Using LDA in GPAW, I worked out the formation energy and lattice parameter a for 6 crystals of space group Cmmm that contain lead, and these calculated values make up the table below.

| crystal | formation energy (eV/atom) | a (Å) |
|---|---|---|
| BaZr2PbO6 | −3.228 | 8.118 |
| K2WPbF12 | −2.693 | 7.252 |
| TiPbO4 | −2.232 | 6.718 |
| SiPbO4 | −1.921 | 6.400 |
| GePbO4 | −1.511 | 6.560 |
| Na3Pb2 | −0.154 | 5.291 |

The data suggest that the formation energy tends to decrease as the lattice parameter a increases, even if not every crystal follows this. One exception concerns GePbO4 and SiPbO4. The lattice parameter a is larger for GePbO4 (6.560 Å) than for SiPbO4 (6.400 Å), while the formation energy of GePbO4, at −1.511 eV/atom, is higher than that of SiPbO4, at −1.921 eV/atom. Looking at the lattice parameter a, the two ends of the range are BaZr2PbO6 at 8.118 Å and Na3Pb2 at 5.291 Å.